This entry collects the outward shift of the neighbours, maximum gap near the Fermi level and maximum shift of a host atom of 7 point defects in crystals that contain aluminium. The values are results of PBEsol calculations performed with GPAW 26.7.0.

| crystal | crystal structure | defect | mean outward shift of neighbours (Å) | max. gap near the Fermi level (eV) | max. shift of a host atom (Å) |
|---|---|---|---|---|---|
| AlCuO2 | P6_3/mmc | Al-on-Cu antisite, cell of 32 atoms | 0.0 | 0.74 | 0.026 |
| AlAs | zinc blende | Al-on-As antisite, cell of 54 atoms | 0.1 | 0.35 | 0.090 |
| InAlN2 | R-3m | In-on-Al antisite, cell of 28 atoms | 0.1 | 1.87 | 0.123 |
| AlBN2 | R3m | Al-on-B antisite, cell of 28 atoms | 0.2 | 2.92 | 0.220 |
| GaAlAs2 | Cm | Ga vacancy (site 3 of 3), cell of 35 atoms | -0.3 | 0.90 | 0.301 |
| Al2S3 | R-3c | S vacancy, cell of 29 atoms | -0.2 | 1.58 | 0.549 |
| AlHO2 | – | O vacancy (3-fold site), sheet, cell of 31 atoms | -1.0 | 4.56 | 1.037 |

The maximum gap near the Fermi level generally increases with the maximum shift of a host atom. Where the maximum shift of a host atom is larger, the maximum gap near the Fermi level is for the most part larger too. The tendency does not hold for the Ga vacancy in GaAlAs2 and the In-on-Al antisite in InAlN2. With a maximum shift of a host atom of 0.301 Å, the Ga vacancy in GaAlAs2 lies above the In-on-Al antisite in InAlN2 at 0.123 Å, yet the maximum gap near the Fermi level of the Ga vacancy in GaAlAs2 is smaller, with 0.90 eV against 1.87 eV. An additional case of this kind is given by the S vacancy in Al2S3 and the Al-on-B antisite in AlBN2, for which the larger maximum shift of a host atom belongs to the S vacancy in Al2S3 (0.549 Å, compared with 0.220 Å for the Al-on-B antisite in AlBN2), whereas the maximum gap near the Fermi level of the S vacancy in Al2S3 is smaller (1.58 eV, compared with 2.92 eV). At the upper end of the range in maximum gap near the Fermi level stands the O vacancy in AlHO2, with 4.56 eV. At the lower end stands the Al-on-As antisite in AlAs, with 0.35 eV.